## Crystals of space group Imm2: Debye temperature, Poisson's ratio, band gap and longitudinal speed of sound

For 9 crystals of space group Imm2, the table gives the Debye temperature, Poisson's ratio, band gap and longitudinal speed of sound. The calculations used LDA as implemented in CP2K 2026.2.

| crystal | elastic Debye temperature (K) | Poisson's ratio | band gap (eV) | longitudinal speed of sound (km/s) |
|---|---|---|---|---|
| Si2Ge3Pb | 334.6 | 0.220 | 0.00 | 4.823 |
| Si2Ge2SnC | 468.4 | 0.213 | 0.00 | 6.217 |
| Si3GeSn2 | 356.9 | 0.242 | 0.00 | 5.335 |
| Si2Ge2PbC | 400.6 | 0.215 | 0.00 | 5.378 |
| Ga3Sb2P | 308.5 | 0.244 | 0.17 | 4.679 |
| Si3Ge5Sn2 | 371.7 | 0.214 | 0.29 | 5.322 |
| ZnCd2Se3 | 214.6 | 0.349 | 0.54 | 3.917 |
| ZnCd4Se2S3 | 226.3 | 0.357 | 0.58 | 4.143 |
| Al2InAs3 | 329.5 | 0.271 | 1.12 | 5.111 |

Crystals with a larger band gap mostly have a higher Poisson's ratio as well. The tendency does not hold for Si3Ge5Sn2 and Si3GeSn2. Although the band gap of Si3Ge5Sn2 is larger (0.29 eV against 0.00 eV), its Poisson's ratio is lower (0.214 against 0.242). The mean band gap is 0.06 eV over the 5 crystals that contain germanium and 0.60 eV over the remaining ones. Some of these crystals exist only on paper. The calculations do not show whether all of them can be made.